**Gallium-doped crystals: density of states near the Fermi level and distance to the site's neighbours**

Below are 12 gallium-doped crystals. For each, the density of states near the Fermi level and distance to the site's neighbours are given. The values come from HSE06 calculations in the unnamed code.

| crystal | crystal structure | defect | DOS within 0.4 eV of the Fermi level (states/eV per atom) | mean distance to neighbours (Å) |
|---|---|---|---|---|
| PdPt2 | I4/mmm | Ga-doped, cell of 27 atoms | 1.00 | 2.737 |
| Ti3In | P6_3/mmc | Ga-doped, cell of 24 atoms | 0.65 | 2.868 |
| Sc3InN | Pm-3m | Ga-doped, cell of 35 atoms | 0.39 | 3.108 |
| Hf5Si3 | P6_3/mcm | Ga-doped, cell of 32 atoms | 0.35 | 2.909 |
| Al2Pt | antifluorite | Ga-doped, cell of 48 atoms | 0.31 | 2.640 |
| Rh3Se8 | R-3 | Ga-doped, cell of 33 atoms | 0.28 | 2.599 |
| TaGe2 | P6_222 | Ga-doped, cell of 27 atoms | 0.26 | 2.783 |
| AlCo2Si2 | P-3m1 | Ga-doped, cell of 45 atoms | 0.26 | 2.575 |
| WB2 | P6_3/mmc | Ga-doped, cell of 48 atoms | 0.22 | 1.912 |
| Ag2HgSnTe2Se2 | Fmm2 | Ga-doped, cell of 32 atoms | 0.19 | 2.539 |
| Cu2GeSe2S | Imm2 | Ga-doped, cell of 30 atoms | 0.14 | 2.390 |
| Si6GeC | R3m | Ga-doped, cell of 32 atoms | 0.10 | 2.299 |

The largest distance to the site's neighbours belongs to Ga-doped Sc3InN, at 3.108 Å. The smallest distance to the site's neighbours belongs to Ga-doped WB2, at 1.912 Å. There is a positive tendency. Where the distance to the site's neighbours is larger, the density of states near the Fermi level is mostly higher too. An exception: Ga-doped Hf5Si3 has a larger distance to the site's neighbours than Ga-doped PdPt2 (2.909 Å against 2.737 Å). Its density of states near the Fermi level is lower all the same (0.35 states/eV per atom against 1.00 states/eV per atom). A close distance to the site's neighbours does not imply a close density of states near the Fermi level. For Ga-doped PdPt2 the values are 2.737 Å and 1.00 states/eV per atom. For Ga-doped TaGe2 they are 2.783 Å and 0.26 states/eV per atom.